**Calculated maximum gap near the Fermi level, substitution energy and change in volume per atom of point defects in crystals that contain tellurium**

Here you will find 8 point defects in crystals that contain tellurium, each with its maximum gap near the Fermi level, substitution energy and change in volume per atom. None of these values are measured. They come from r2SCAN+rVV10 calculations run in the unnamed code.

| crystal | crystal structure | defect | max. gap near the Fermi level (eV) | substitution energy (eV) | change in volume (%) |
|---|---|---|---|---|---|
| Sb2Te3 | R-3m | Co-doped, cell of 35 atoms | 0.218 | 0.876 | -2.20 |
| SnSb2Te2Se2 | R3m | Al-doped, cell of 28 atoms | 0.290 | -0.090 | -1.93 |
| Bi4Sb2Te9 | C2/m | Ge-doped, cell of 30 atoms | 0.523 | 0.531 | -1.71 |
| SnPb5Te4S2 | Pm | Na-doped, cell of 24 atoms | 0.572 | -0.668 | -1.55 |
| GeBi2Te4 | R-3m | S-doped, cell of 28 atoms | 0.849 | -0.175 | -1.39 |
| Ge4TeSeS2 | Pm | I-doped, cell of 32 atoms | 0.461 | 0.468 | -0.74 |
| In4CuAg3Te8 | P-4 | Bi-doped, cell of 32 atoms | 0.280 | 1.348 | 0.22 |
| MoTe2 | P6_3/mmc | Ti-doped, cell of 24 atoms | 0.574 | -0.616 | 0.59 |

The substitution energy and the maximum gap near the Fermi level mostly move in opposite directions: a higher substitution energy usually comes with a smaller maximum gap near the Fermi level. Compare Ge-doped Bi4Sb2Te9 with Al-doped SnSb2Te2Se2. Although Ge-doped Bi4Sb2Te9 has the higher substitution energy (0.531 eV, against -0.090 eV), its maximum gap near the Fermi level of 0.523 eV is larger than the 0.290 eV of Al-doped SnSb2Te2Se2. Of the crystals listed, Bi-doped In4CuAg3Te8 has the highest substitution energy (1.348 eV) and Na-doped SnPb5Te4S2 the lowest (-0.668 eV).

Each defect is neutral. Its energy is for atoms taken from or returned to the pure elements.